## Films that contain scandium, calculated surface energy, ionisation energy, minimum direct gap and electron affinity

The following table contains calculated values of the surface energy, ionisation energy, minimum direct gap and electron affinity for 10 films that contain scandium. The calculations were carried out in SIESTA with PBE.

\begin{tabular}{lrrrrrr}
\hline
crystal & crystal structure & film & surface energy (J/m²) & ionisation energy (eV) & minimum direct gap (eV) & electron affinity (eV) \\
\hline
Y2ScAlN4(11-20) & R-3m & 8.2 Å & 2.2 & 2.66 & 0.5 & 2.192 \\
Sc2Al2InN5(110) & C2/m & 5.9 Å & 1.9 & 3.28 & 0.6 & 2.700 \\
YScInN3(11-20) & P3m1 & 8.4 Å & 2.1 & 3.30 & 0.8 & 2.515 \\
Sc2AlN3(10-10) & P-3m1 & 8.1 Å & 3.1 & 3.64 & 0.8 & 2.888 \\
KScTeS(11-20) & R3m & 4.1 Å & 0.3 & 4.87 & 2.1 & 2.749 \\
ScInCdO4(11-20) & R3m & 8.7 Å & 1.0 & 5.31 & 1.4 & 3.939 \\
La2ScInO6(010) & P2\_1/c & 11.5 Å & 1.1 & 5.32 & 2.7 & 2.633 \\
ScGaIn2O6(11-20) & P-6m2 & 5.1 Å & 1.2 & 5.57 & 1.5 & 4.031 \\
ScGaO3(100) & C2/m & 19.0 Å & 0.6 & 6.36 & 3.4 & 3.006 \\
ScAlO3(001) & C2/m & 11.5 Å & 1.6 & 6.50 & 3.4 & 3.096 \\
\hline
\end{tabular}

The mean minimum direct gap is 0.7 eV among the 4 crystals that contain nitrogen and 2.4 eV among those that do not. Crystals with a larger minimum direct gap mostly have a higher ionisation energy as well. An exception is found in KScTeS(11-20) and ScInCdO4(11-20): KScTeS(11-20) has the larger minimum direct gap of the two (2.1 eV against 1.4 eV), yet its ionisation energy is lower than that of ScInCdO4(11-20) (4.87 eV against 5.31 eV).